### Crystals of space group P6/mmm that contain silicon: lattice parameter a and density

Here are the lattice parameter a and density of 8 crystals of space group P6/mmm that contain silicon, as obtained from SevenNet-0 calculations with SevenNet 0.13.0. The mean atomic mass is not a calculated result. It follows directly from the chemical formula.

| crystal | mean atomic mass (u) | a (Å) | density (g/cm³) |
|---|---|---|---|
| CaSi2 | 32.08 | 4.083 | 2.604 |
| BaSi2 | 64.50 | 4.203 | 4.174 |
| NbFe6Si6 | 45.88 | 4.784 | 6.441 |
| SrTiRu6Si4 | 71.19 | 5.514 | 7.367 |
| SrZrRu6Si4 | 74.80 | 5.539 | 7.654 |
| LaRu3Si2 | 83.05 | 5.697 | 8.140 |
| SrHfRu6Si4 | 82.07 | 5.519 | 8.446 |
| WSi2 | 80.00 | 4.298 | 9.360 |

There is a tendency for the mean atomic mass to be higher where the density is higher. Compare WSi2 with LaRu3Si2: at 9.360 g/cm³ against 8.140 g/cm³, the density of WSi2 is higher, while its mean atomic mass of 80.00 u is lower than the 83.05 u of LaRu3Si2. LaRu3Si2 is less dense than WSi2 even though its atoms are heavier. The reason is the volume per atom: 16.94 Å³ for LaRu3Si2 against 14.19 Å³ for WSi2. Density is mean atomic mass divided by volume per atom, so the extra volume more than cancels the extra mass. Split the table into the 4 crystals that contain ruthenium and the others: the mean density is 7.902 g/cm³ for the first group and 5.645 g/cm³ for the second. Of all entries, WSi2 has the highest density (9.360 g/cm³), while the density of CaSi2 is lowest (2.604 g/cm³).